Table of Young's modulus, volume per atom and maximum zone-centre phonon frequency without LO shift for crystals that contain platinum

The table lists the Young's modulus, volume per atom and maximum zone-centre phonon frequency without LO shift of 10 crystals that contain platinum. All values were calculated with SevenNet-l3i5 in SevenNet.

```
crystal,Young's modulus (GPa),volume per atom (Å³),"max. phonon at Γ, no LO shift (cm⁻¹)"
Cs4NbPtF12 (P-3m1),11,21.86,622
CoNiPt2Si8 (R3m),56,14.47,410
Ni3PtSi2Pb2 (Pm),71,16.62,404
AlAgPtRu2 (I4mm),100,15.06,332
MgZnPt (Imma),98,16.63,291
Fe4Co2NiPt (Cmmm),139,11.89,256
CoNiPtRu (Pmmm),206,12.79,244
MnFe2Co5Pt4 (Pmmm),238,12.67,240
Co3Pt (Cu3Au type),258,12.19,220
Cu3Pt3SnSb (Pmm2),40,15.95,180
```

Co3Pt has the highest Young's modulus in the table, 258 GPa. The lowest Young's modulus belongs to Cs4NbPtF12, at 11 GPa. Where the Young's modulus is higher, the volume per atom is mostly smaller. Not every crystal fits. MgZnPt has the higher Young's modulus (98 GPa, against 56 GPa for CoNiPt2Si8) but the larger volume per atom (16.63 Å³, against 14.47 Å³). The 5 crystals that contain cobalt have a mean Young's modulus of 179 GPa. For the others, the mean is 64 GPa.